For 7 crystals that contain tin, minimum direct gaps were calculated with PBEsol0, using VASP. The results are collected below. Before these calculations, the structures were relaxed with PBEsol. Unlike the other values, the mean atomic mass comes directly from the formula.

```
crystal        structure  mean atomic mass (u)  minimum direct gap (eV)
Cs2GeSnBr6        P4/mmm                 93.66                      1.2
Ba2TiSnO6         P4/mmm                 53.72                      4.1
Sc2ZnSnO6          P-6m2                 37.00                      2.5
Cs2GeSnI6         P4/mmm                121.86                      1.0
TiSnPb2O6         P4/mmm                 67.70                      3.7
ZrNiSn      half-Heusler                 89.54                      1.8
HfNiSn      half-Heusler                118.63                      2.1
```

For most crystals, the higher the mean atomic mass, the smaller the minimum direct gap. Compare Ba2TiSnO6 and Sc2ZnSnO6. With 53.72 u, the mean atomic mass of Ba2TiSnO6 is higher than the 37.00 u of Sc2ZnSnO6, yet its minimum direct gap, 4.1 eV, is larger than 2.5 eV. The minimum direct gap ranges from 1.0 eV for Cs2GeSnI6 to 4.1 eV for Ba2TiSnO6. Crystals that contain oxygen, 3 in number, average 3.4 eV in minimum direct gap, compared with 1.5 eV for the rest.